Listed here are 7 crystals of space group P-3m1 that contain oxygen together with their volume per atom, band gap and formation energy. The values come from PBE calculations run in the unnamed code.

```
crystal	volume per atom (Å³)	band gap (eV)	formation energy (eV/atom)
Sr3ZrNb2O9	13.8	0.000	-2.95
Zr2TiO6	10.6	1.918	-3.13
MgCu2SiO4	11.0	0.000	-1.30
V2Tl4O7	19.5	2.580	-1.73
HfCu2GeO4	14.0	0.000	-1.32
BaSr2Pb3O9	16.1	0.000	-1.60
GdScO3	12.8	2.737	-3.35
```

As a rule, the formation energy is lower where the band gap is larger, though the trend is not strict. One exception is V2Tl4O7. Its band gap of 2.580 eV is larger than the 0.000 eV of Sr3ZrNb2O9, but its formation energy, -1.73 eV/atom, is higher than that of Sr3ZrNb2O9, -2.95 eV/atom. The formation energy is highest for MgCu2SiO4 and lowest for GdScO3, with values of -1.30 eV/atom and -3.35 eV/atom. PBE usually gives band gaps that are smaller than those measured.